Listed below are the outward shift of the neighbours, maximum atomic spin moment and defect formation energy of 8 point defects in crystals that contain sulfur. None of the values is taken from experiment: each was calculated with rev-vdW-DF2, with VASP 6.6.1 used for the runs.

| crystal | crystal structure | defect | mean outward shift of neighbours (Å) | max. spin moment of an atom (μB) | defect formation energy (eV) |
|---|---|---|---|---|---|
| SbSI | Pnma | Sb-on-S antisite, cell of 24 atoms | 0.083 | 0.133 | 1.8 |
| MnPS3 | C2/m | Mn vacancy, cell of 29 atoms | 0.081 | 4.157 | 1.5 |
| VMoSe2S2 | P-6m2 | S-on-Mo antisite, cell of 24 atoms | 0.051 | 0.767 | 5.5 |
| VWS4 | P-6m2 | S vacancy (next to 3 W), cell of 23 atoms | -0.036 | 0.670 | 3.4 |
| WMoSe2S2 | P-6m2 | W-on-Se antisite, cell of 24 atoms | -0.053 | 1.119 | 5.7 |
| WMo3S8 | Pmm2 | Mo-on-S antisite (site 3 of 4), cell of 24 atoms | -0.066 | 1.601 | 5.3 |
| MoTeS | P-3m1 | Mo-on-Te antisite, +3% biaxial strain in the (0001) plane, cell of 24 atoms | -0.078 | 1.307 | 4.2 |
| W2Se3S | P-3m1 | W-on-Se antisite (site 1 of 3), cell of 36 atoms | -0.097 | 1.129 | 5.8 |

Crystals with a higher defect formation energy are generally found to have a smaller outward shift of the neighbours, although the trend is not followed in every case. The trend does not hold for the S-on-Mo antisite in VMoSe2S2 and the Mo-on-Te antisite in MoTeS: although the S-on-Mo antisite in VMoSe2S2 has the higher defect formation energy of the two (5.5 eV against 4.2 eV), its outward shift of the neighbours of 0.051 Å is larger than the -0.078 Å of the Mo-on-Te antisite in MoTeS. The table may be divided into the 3 crystals that contain selenium and the others. The mean defect formation energy is 5.7 eV in the first group and 3.2 eV in the second.

Each defect is neutral, and its energy is calculated for atoms exchanged with the pure elements.